Calculated mean nearest-neighbour distance and effective electron mass of 10 crystals that contain lithium. Method PBEsol, program Quantum ESPRESSO.

```json
[
  {"crystal": "NaLi3C2O6", "structure": "C2/m", "mean nearest-neighbour distance (Å)": 1.5486, "electron mass (mₑ)": 0.8},
  {"crystal": "Li3AlN2", "structure": "I4_1/amd", "mean nearest-neighbour distance (Å)": 1.8822, "electron mass (mₑ)": 0.1},
  {"crystal": "CaLiH3", "structure": "cubic perovskite", "mean nearest-neighbour distance (Å)": 1.9352, "electron mass (mₑ)": 0.5},
  {"crystal": "KLiTa2O6", "structure": "Cmmm", "mean nearest-neighbour distance (Å)": 2.1128, "electron mass (mₑ)": 0.4},
  {"crystal": "Li4ClF3", "structure": "Pm-3m", "mean nearest-neighbour distance (Å)": 2.1919, "electron mass (mₑ)": 0.7},
  {"crystal": "Na4LiF5", "structure": "R-3m", "mean nearest-neighbour distance (Å)": 2.2413, "electron mass (mₑ)": 0.6},
  {"crystal": "Li3AgF4", "structure": "Pm-3m", "mean nearest-neighbour distance (Å)": 2.2488, "electron mass (mₑ)": 0.6},
  {"crystal": "LiAsCl6", "structure": "R-3", "mean nearest-neighbour distance (Å)": 2.3174, "electron mass (mₑ)": 0.8},
  {"crystal": "LiNbS3", "structure": "C2/m", "mean nearest-neighbour distance (Å)": 2.4499, "electron mass (mₑ)": 0.5},
  {"crystal": "K3Li5S4", "structure": "P-43m", "mean nearest-neighbour distance (Å)": 2.7134, "electron mass (mₑ)": 0.4}
]
```

Between effective electron mass and mean nearest-neighbour distance there is no clear trend in these data.